### Results for crystals that contain sodium: refractive index and Young's modulus

The following table gives calculated values for 10 crystals that contain sodium: the refractive index and Young's modulus, obtained with PBEsol in VASP.

| crystal | structure | long-wavelength refractive index | Young's modulus (GPa) |
|---|---|---|---|
| Na3TaS4 | P-43m | 1.522 | 10 |
| Rb3NaF4 | Pm-3m | 1.446 | 41 |
| K3NaTe2O6 | P-3 | 1.755 | 42 |
| CsKNaAlH6 | F-43m | 1.915 | 50 |
| Na3LiH4 | Pm-3m | 1.847 | 55 |
| NaBiS2 | R-3m | 2.940 | 66 |
| Na3YIn2S6 | C2/m | 2.426 | 74 |
| NaScF4 | R-3m | 1.554 | 87 |
| Na2LiRh3O6 | C2/m | 2.634 | 167 |
| NaTiSnBiO6 | R3 | 2.460 | 176 |

No crystal in the table has a Young's modulus above that of NaTiSnBiO6, which is 176 GPa, and none has one below that of Na3TaS4, which is 10 GPa. There is a general trend in the table. When the refractive index is higher, the Young's modulus is in most cases higher as well.

Compare CsKNaAlH6 with NaScF4: the refractive index is higher for CsKNaAlH6 (1.915) than for NaScF4 (1.554), while the Young's modulus of CsKNaAlH6 (50 GPa) is lower than that of NaScF4 (87 GPa). This is an exception to the tendency. Na3YIn2S6 and NaTiSnBiO6 have nearly the same refractive index (2.426 and 2.460), but clearly different values of Young's modulus: 74 GPa and 176 GPa. If we take only the 3 crystals that contain oxygen, the mean Young's modulus is 128 GPa. The crystals outside this group give a mean of 55 GPa.